Calculations with PBE+D3(BJ) in Quantum ESPRESSO 7.5 gave outward shift of the neighbours, defect formation energy and maximum shift of a host atom for 7 point defects in crystals that contain iodine, as tabulated below.

```
crystal    crystal structure                                               defect  mean outward shift of neighbours (Å)  defect formation energy (eV)  max. shift of a host atom (Å)
Pb2I3Cl                 P3m1            I vacancy (site 4 of 6), cell of 35 atoms                                  -0.3                         2.724                           0.29
PbI2                  P6_3mc            I vacancy (site 3 of 4), cell of 35 atoms                                  -0.3                         1.344                           0.28
SnPbI2Br2                R3m           I vacancy (next to 3 Sn), cell of 23 atoms                                  -0.2                         2.734                           0.37
CdPbI4                  P3m1                  Cd-on-Pb antisite, cell of 24 atoms                                  -0.2                         0.244                           0.19
LaIBr                  P-6m2                   Br-on-I antisite, cell of 24 atoms                                   0.0                        -0.415                           0.04
Pb2I3Br                 P3m1  Pb vacancy (next to 3 Br and 3 I), cell of 23 atoms                                   0.0                         3.838                           0.22
ZnI2O6                    P3            I vacancy (site 2 of 2), cell of 26 atoms                                   0.4                         7.173                           0.77
```

The I vacancy in ZnI2O6 has the largest maximum shift of a host atom, 0.77 Å, and the Br-on-I antisite in LaIBr the smallest, 0.04 Å. Crystals with a larger maximum shift of a host atom mostly have a higher defect formation energy as well. The tendency does not hold for the I vacancy in Pb2I3Cl and the Pb vacancy in Pb2I3Br. With maximum shift of a host atom values of 0.29 Å and 0.22 Å, the defect formation energy of the I vacancy in Pb2I3Cl is lower: 2.724 eV against 3.838 eV. Energies are for neutral defects, referenced to the pure elements as the source and sink of atoms.